Surface energy, work function and density of states near the Fermi level of films that contain lead

Below are the surface energy, work function and density of states near the Fermi level of 8 films that contain lead, all computed with PBEsol using Quantum ESPRESSO 7.5.

| crystal | crystal structure | film | surface energy (J/m²) | work function (eV) | DOS within 0.2 eV of the Fermi level (states/eV per atom) |
|---|---|---|---|---|---|
| MgPb(001) | Pmma | 16.0 Å | 0.48 | 3.894 | 0.48 |
| BaHgPb(001) | C2/m | 12.2 Å | 0.49 | 2.838 | 0.49 |
| CdPb(11-20) | R-3m | 8.5 Å | 0.49 | 3.861 | 0.56 |
| CdNiHg2Pb2(11-20) | R-3m | 7.0 Å | 0.54 | 4.044 | 0.48 |
| PtPb4(101) | P4/nbm | 8.9 Å | 0.55 | 3.867 | 0.54 |
| RhPbBi(010) | Ima2 | 10.1 Å | 0.57 | 3.954 | 0.67 |
| SnPb(001) | Pmma | 13.4 Å | 0.68 | 4.182 | 0.71 |
| Sc3Pb(100) | I4/mmm | 6.5 Å | 1.24 | 3.496 | 1.75 |

Density of states near the Fermi level and surface energy mostly rise together: a higher density of states near the Fermi level usually means a higher surface energy. Compare BaHgPb(001) and CdNiHg2Pb2(11-20): the density of states near the Fermi level of BaHgPb(001) is higher (0.49 states/eV per atom against 0.48 states/eV per atom), but its surface energy is lower (0.49 J/m² against 0.54 J/m²).